### Calculated maximum atomic spin moment and maximum gap near the Fermi level of lead-doped crystals

Below are 6 lead-doped crystals with their maximum atomic spin moment and maximum gap near the Fermi level. Each value was computed in GPAW 26.7.0 at the HSE06@PBE level. Before these calculations, the geometries were relaxed with r2SCAN.

| crystal | crystal structure | defect | max. spin moment of an atom (μB) | max. gap near the Fermi level (eV) |
|---|---|---|---|---|
| GaInSe2 | – | Pb-doped, sheet, cell of 32 atoms | 0.140 | 0.8 |
| GaBN2 | P3m1 | Pb-doped, cell of 48 atoms | 0.156 | 1.2 |
| Cs4AgAu3O4 | Fmm2 | Pb-doped, cell of 36 atoms | 0.142 | 1.7 |
| InF3 | R-3c | Pb-doped, cell of 32 atoms | 0.290 | 3.1 |
| AlPO4 | C222_1 | Pb-doped, cell of 24 atoms | 0.188 | 4.5 |
| NaHF2 | R-3m | Pb-doped, cell of 32 atoms | 0.202 | 5.5 |

- Top of the range in maximum gap near the Fermi level: Pb-doped NaHF2, 5.5 eV. Bottom: Pb-doped GaInSe2, 0.8 eV.
- In most cases, where the maximum atomic spin moment is larger, the maximum gap near the Fermi level is larger.
- The trend fails for Pb-doped GaBN2 against Pb-doped Cs4AgAu3O4. Maximum atomic spin moment: 0.156 μB and 0.142 μB. Maximum gap near the Fermi level: 1.2 eV and 1.7 eV. The maximum gap near the Fermi level of Pb-doped GaBN2 is smaller despite the larger maximum atomic spin moment.